### Outward shift of the neighbours, maximum gap near the Fermi level, maximum shift of a host atom and defect formation energy of point defects in crystals that contain selenium from calculation

Listed below are 11 point defects in crystals that contain selenium, each with its outward shift of the neighbours, maximum gap near the Fermi level, maximum shift of a host atom and defect formation energy as calculated with LDA in CP2K.

```
crystal,crystal structure,defect,mean outward shift of neighbours (Å),max. gap near the Fermi level (eV),max. shift of a host atom (Å),defect formation energy (eV)
Sn4SeS7,Cm,"Se-on-Sn antisite (site 3 of 4), cell of 24 atoms",-0.02,0.7,0.0,1.82
Zn2SeS,P-4m2,"S-on-Se antisite, cell of 32 atoms",-0.09,1.5,0.1,-0.53
Zn3Cd3SeS5,P3m1,"Zn-on-Cd antisite (site 3 of 3), cell of 36 atoms",-0.17,0.5,0.2,-0.62
Cd2SeS,I-42d,"Se-on-S antisite, cell of 40 atoms",0.08,0.6,0.1,0.29
TiSnSe2S2,P3m1,"Ti vacancy, cell of 23 atoms",0.19,0.6,1.2,5.44
Sn4Se3S5,P3m1,"Se-on-Sn antisite (site 2 of 4), cell of 36 atoms",-0.02,0.5,0.1,1.45
GeSn2Se5S,Cm,"Se-on-Ge antisite, cell of 36 atoms",0.08,0.2,0.1,0.69
Sn4Te2SeS,P2/m,"S-on-Se antisite, −1.5% biaxial strain in the (001) plane, cell of 32 atoms",-0.06,0.2,0.1,-0.12
Al4Te2SeS,P3m1,"Se-on-S antisite, cell of 32 atoms",0.06,0.7,0.1,0.32
GeSb2Te2Se2,R3m,"Sb vacancy (next to 3 Se and 3 Te), cell of 27 atoms",-0.01,0.3,0.3,1.25
ZnCd5Te3Se3,Cm,"Se-on-Te antisite (next to 3 Cd and 1 Zn), cell of 36 atoms",-0.13,0.3,0.2,-0.39
```

Crystals with a larger outward shift of the neighbours mostly have a higher defect formation energy as well. One exception is the Se-on-S antisite in Cd2SeS: its outward shift of the neighbours is larger than that of the Se-on-Sn antisite in Sn4SeS7 (0.08 Å against −0.02 Å), yet its defect formation energy, 0.29 eV, is lower than that of the Se-on-Sn antisite in Sn4SeS7, 1.82 eV. The Se-on-S antisite in Al4Te2SeS and the Se-on-Sn antisite in Sn4Se3S5 likewise run against the tendency, since the Se-on-S antisite in Al4Te2SeS combines a larger outward shift of the neighbours (0.06 Å versus −0.02 Å for the Se-on-Sn antisite in Sn4Se3S5) with a defect formation energy of 0.32 eV, which is lower than the 1.45 eV found for the Se-on-Sn antisite in Sn4Se3S5. Averaged over the 3 crystals that contain zinc, the outward shift of the neighbours comes to −0.13 Å, while the others average 0.04 Å. Of the crystals listed, the Ti vacancy in TiSnSe2S2 has the largest outward shift of the neighbours, 0.19 Å, and the Zn-on-Cd antisite in Zn3Cd3SeS5 the smallest, −0.17 Å.

Defect energies refer to neutral defects, with atoms exchanged with the pure elements.